## Density of states near the Fermi level and Fermi velocity for a set of crystals that contain lithium

We calculate the density of states near the Fermi level and Fermi velocity of 13 crystals that contain lithium. We use SCAN and run the calculations in VASP 6.6.1. The table below shows the results. Before these calculations we relax all structures with PBEsol. We list the mean atomic mass for comparison. It comes from the formula, not from the calculations.

<table>
<tr><th>crystal</th><th>structure</th><th>mean atomic mass (u)</th><th>DOS within 0.2 eV of the Fermi level (states/eV per atom)</th><th>mean Fermi velocity (×10⁵ m/s)</th></tr>
<tr><td>LiAlAgAu</td><td>F-43m</td><td>84.7</td><td>0.2</td><td>12.810</td></tr>
<tr><td>LiAlCuAu</td><td>F-43m</td><td>73.6</td><td>0.2</td><td>12.339</td></tr>
<tr><td>LiAg3</td><td>I4/mmm</td><td>82.6</td><td>0.3</td><td>11.277</td></tr>
<tr><td>LiAu</td><td>R-3m</td><td>102.0</td><td>0.3</td><td>10.409</td></tr>
<tr><td>LiAlAuPb</td><td>F-43m</td><td>109.5</td><td>0.4</td><td>9.602</td></tr>
<tr><td>LiAu</td><td>CsCl type</td><td>102.0</td><td>0.2</td><td>9.205</td></tr>
<tr><td>LiInPtPb</td><td>F-43m</td><td>131.0</td><td>0.3</td><td>9.012</td></tr>
<tr><td>Li2GaRh</td><td>F-43m</td><td>46.6</td><td>0.3</td><td>8.319</td></tr>
<tr><td>LiAu</td><td>I4_1/amd</td><td>102.0</td><td>0.3</td><td>7.735</td></tr>
<tr><td>LiTiPt2</td><td>Heusler</td><td>111.2</td><td>0.6</td><td>5.713</td></tr>
<tr><td>LiMoSO</td><td>R3m</td><td>37.7</td><td>0.3</td><td>4.974</td></tr>
<tr><td>LiTiAg2</td><td>Heusler</td><td>67.6</td><td>0.9</td><td>3.421</td></tr>
<tr><td>LiZr2Hf</td><td>Pmm2</td><td>92.0</td><td>1.2</td><td>2.536</td></tr>
</table>

LiAlAgAu has the highest Fermi velocity in the table, at 12.810 ×10⁵ m/s. LiZr2Hf has the lowest, at 2.536 ×10⁵ m/s. As a rule, a higher Fermi velocity comes with a lower density of states near the Fermi level. The rule is a tendency, not a law. LiAu (I4_1/amd) has a Fermi velocity of 7.735 ×10⁵ m/s and a density of states near the Fermi level of 0.3 states/eV per atom. LiAlAuPb has a higher Fermi velocity, 9.602 ×10⁵ m/s. Its density of states near the Fermi level, 0.4 states/eV per atom, is nonetheless higher. This pair goes against the trend. Another exception comes from LiAg3 and LiAu (CsCl type). The Fermi velocity of LiAg3 is 11.277 ×10⁵ m/s, and that of LiAu (CsCl type) is 9.205 ×10⁵ m/s. So LiAg3 has the higher Fermi velocity. Still, its density of states near the Fermi level of 0.3 states/eV per atom is higher than the 0.2 states/eV per atom of LiAu (CsCl type). Group the crystals. Those that contain aluminium (3 of them) average 11.584 ×10⁵ m/s in Fermi velocity. The remaining ones average 7.260 ×10⁵ m/s.